The minimum direct gap and electron affinity of films with (11-20) faces

In this section we look at 9 films with (11-20) faces, whose minimum direct gap and electron affinity were calculated with RPBE in VASP and are given in the table below. The crystal structures used here had been relaxed beforehand with PBEsol.

```
crystal            crystal structure    film  minimum direct gap (eV)  electron affinity (eV)
Zn2SeS(11-20)                    R3m   7.8 Å                    2.349                   3.408
CdSnAs2(11-20)                  R-3m   4.0 Å                    1.471                   3.737
LiNbO3(11-20)                    R3c  10.3 Å                    3.132                   3.657
MgTiAu2Ge2(11-20)                R3m   4.3 Å                    0.245                   4.140
GaInSb2(11-20)                  P3m1   4.5 Å                    1.333                   3.601
Al2InAsP2(11-20)                P3m1   4.0 Å                    2.179                   3.579
InN(11-20)                  wurtzite   7.1 Å                    0.696                   4.584
AlIn2P2N(11-20)                 P3m1   7.7 Å                    1.022                   4.235
ScAlO3(11-20)                    R3c  10.1 Å                    3.988                   2.486
```

On the whole, crystals with a larger electron affinity tend to have a smaller minimum direct gap, although the trend is not without exceptions. LiNbO3(11-20) is one case that doesn't fit. Its electron affinity of 3.657 eV is larger than the 3.579 eV of Al2InAsP2(11-20). Its minimum direct gap of 3.132 eV is larger than the 2.179 eV of Al2InAsP2(11-20).